### Minimum direct gaps in crystals of space group P4/mmm

The table holds calculated minimum direct gaps. It covers 9 crystals of space group P4/mmm. The calculations used TPSS in VASP. The crystal structures were relaxed beforehand with a different method, r2SCAN. The mass column needs no calculation. The formula fixes it.

\begin{tabular}{lrr}
\hline
crystal & mean atomic mass (u) & minimum direct gap (eV) \\
\hline
HfSnO4 & 60 & 1.1 \\
Ba2LuTaO6 & 73 & 0.4 \\
CsBr2F & 78 & 2.1 \\
Ba2HfPbO6 & 76 & 1.0 \\
Sr2HfTiO6 & 50 & 2.3 \\
Ca2TiSnO6 & 34 & 3.2 \\
K3TaNb2O9 & 42 & 2.1 \\
ZrAl2PbO6 & 45 & 2.8 \\
KYTi2O6 & 32 & 2.2 \\
\hline
\end{tabular}

- The largest minimum direct gap belongs to Ca2TiSnO6, at 3.2 eV. The smallest minimum direct gap belongs to Ba2LuTaO6, at 0.4 eV.
- In most cases a higher mean atomic mass goes with a smaller minimum direct gap. This is a tendency, not a law.
- Compare CsBr2F and Ba2LuTaO6. The mean atomic mass of CsBr2F is higher: 78 u against 73 u. But its minimum direct gap is larger: 2.1 eV against 0.4 eV.
- Sr2HfTiO6 is also an exception. Its mean atomic mass is higher than that of K3TaNb2O9, 50 u against 42 u. Yet its minimum direct gap is larger: 2.3 eV against 2.1 eV.
- Crystals that contain titanium: 3 entries, mean minimum direct gap 2.6 eV. All others: mean minimum direct gap 1.6 eV.

Whether each crystal can be made remains open. Some appear only on paper.